Point defects in crystals that contain carbon compared by change in volume per atom and maximum gap near the Fermi level

The change in volume per atom and maximum gap near the Fermi level of 13 point defects in crystals that contain carbon were calculated with r2SCAN, using VASP, and are collected in the table.

| crystal | crystal structure | defect | change in volume (%) | max. gap near the Fermi level (eV) |
|---|---|---|---|---|
| CaCO3 | R-3c | 25% Cu | -6.41 | 3.45 |
| Si5SnC6 | P3m1 | 16.7% N | -0.67 | 0.89 |
| Si2PbC3 | P3m1 | P-doped, cell of 36 atoms | -0.44 | 0.26 |
| SiC | R3m | 3.12% Ga | 0.61 | 1.92 |
| ScAl3C3 | P6_3/mmc | Sn-doped, cell of 42 atoms | 1.54 | 0.39 |
| Si7SnC8 | F-43m | Sb-doped, cell of 32 atoms | 2.57 | 1.78 |
| SiC3 | P3m1 | In-doped, cell of 36 atoms | 3.08 | 1.20 |
| GeC | zinc blende | 6.25% P | 3.53 | 1.28 |
| Si4SnC5 | Cm | P-doped, cell of 30 atoms | 3.75 | 1.29 |
| HfSiC2 | P3m1 | As-doped, cell of 32 atoms | 3.99 | 0.49 |
| GeSiC2 | P-4m2 | As-doped, cell of 32 atoms | 4.63 | 0.80 |
| Sc4C3 | I-43d | As-doped, cell of 28 atoms | 4.75 | 0.45 |
| SiCO4 | I4_1md | 12.5% Ga | 5.23 | 3.95 |

The change in volume per atom ranges from -6.41 % for CaCO3 with 25% Cu to 5.23 % for SiCO4 with 12.5% Ga. No clear link between the maximum gap near the Fermi level and the change in volume per atom can be seen here.